For 9 crystals that contain phosphorus we now have effective hole mass and volume per atom, calculated at the PBE level in VASP. They are all in the table.

```
crystal     structure  hole mass (mₑ)  volume per atom (Å³)
Al3InSb2P2       Pmm2             0.2                26.521
Al5Sb2As2P       Imm2             0.3                25.421
AlInAsP           R3m             0.2                24.930
Al2In3AsP4         Cm             0.4                24.583
Al3As2P          C222             0.3                22.601
Ga5As3P2          R3m             0.1                22.539
BeSnP2          I-42d             0.2                20.116
AlGa2BP4           Pm             0.3                18.343
B4SbAs2P        P-42m             0.2                14.414
```

In this table, volume per atom and effective hole mass don't show any clear relation.